Using the unnamed code with rVV10, we calculated the band gap and elastic constant C12 of 9 crystals of three elements. The results are tabulated here.

```
crystal   structure  band gap (eV)  C12 (GPa)
CrCo2S4       P-42m            0.0         16
HgGeS          P3m1            0.5         17
Sb2Te2Se       R-3m            0.0         20
HfTi2Se6      P-31m            0.0         26
Mo4Te5S3       P3m1            0.0         35
Ti2Te2C      I4/mmm            0.0         46
CuGeO2       P4/nmm            0.0         85
Co3IrSi4         R3            0.0        152
B6AsN5          R32            1.5        179
```

Across the set, elastic constant C12 spans 16 GPa (CrCo2S4) to 179 GPa (B6AsN5). Across these crystals, band gap does not follow elastic constant C12 in any evident way. Crystals that contain sulfur (3 in total) have a mean elastic constant C12 of 23 GPa, against 85 GPa for the others.